Bulk modulus, density of states near the Fermi level and density computed for a set of elemental crystals

What follows are 8 elemental crystals with their bulk modulus, density of states near the Fermi level and density. Every value comes from our own PBEsol calculations in GPAW.

```
crystal        bulk modulus (GPa)  DOS within 0.2 eV of the Fermi level (states/eV per atom)  density (g/cm³)
Ga (Cmce)                      61                                                       0.21              6.0
Mg (fcc)                       37                                                       0.47              1.8
Sn (hcp)                       56                                                       0.50              7.6
Sn (fcc)                       56                                                       0.53              7.5
Bi (bcc)                       61                                                       0.64             11.6
Rb (hcp)                        3                                                       0.90              1.6
Ba (fcc)                        9                                                       1.64              3.9
Pd (P6_3/mmc)                 209                                                       2.17             12.1
```

Do not look for a trend between the density of states near the Fermi level and the density here, because the table does not show one. The density of states near the Fermi level ranges from 0.21 states/eV per atom for Ga up to 2.17 states/eV per atom for Pd.